# Crystals that contain vanadium: density of states near the Fermi level, net spin moment per atom and degree of spin polarisation near the Fermi level

I calculated the density of states near the Fermi level, net spin moment per atom and degree of spin polarisation near the Fermi level of 6 crystals that contain vanadium with LDA (VWN), using FLEUR MaX-R8.1, and the values are collected in the table below. All structures had been relaxed with PBE+D3(BJ) first, and I used them as they were.

```
crystal	structure	DOS within 0.2 eV of the Fermi level (states/eV per atom)	net moment per atom (μB)	degree of spin polarisation (%)
VPtS4	P2/m	0.437	0.177	72
VPtSe4	P2/m	0.518	0.200	61
HfVS4	P2/m	0.559	0.153	59
TiVS4	P-3m1	0.564	0.042	3
TiVSeS3	P3m1	0.605	0.052	17
VPtTe4	P2/m	0.652	0.257	48
```

As far as I can see, degree of spin polarisation near the Fermi level tends to drop as density of states near the Fermi level rises in this set. An exception I noticed is VPtTe4: its density of states near the Fermi level of 0.652 states/eV per atom is above the 0.564 states/eV per atom of TiVS4, but its degree of spin polarisation near the Fermi level, 48 %, is higher than the 3 % I get for TiVS4. Take HfVS4 and TiVS4: the density of states near the Fermi level hardly differs (0.559 states/eV per atom against 0.564 states/eV per atom), while the degree of spin polarisation near the Fermi level goes from 59 % to 3 %. The density of states near the Fermi level ranges from 0.437 states/eV per atom for VPtS4 up to 0.652 states/eV per atom for VPtTe4. Going down the group, the density of states near the Fermi level rises at every step: VPtS4 0.437 states/eV per atom, VPtSe4 0.518 states/eV per atom, VPtTe4 0.652 states/eV per atom.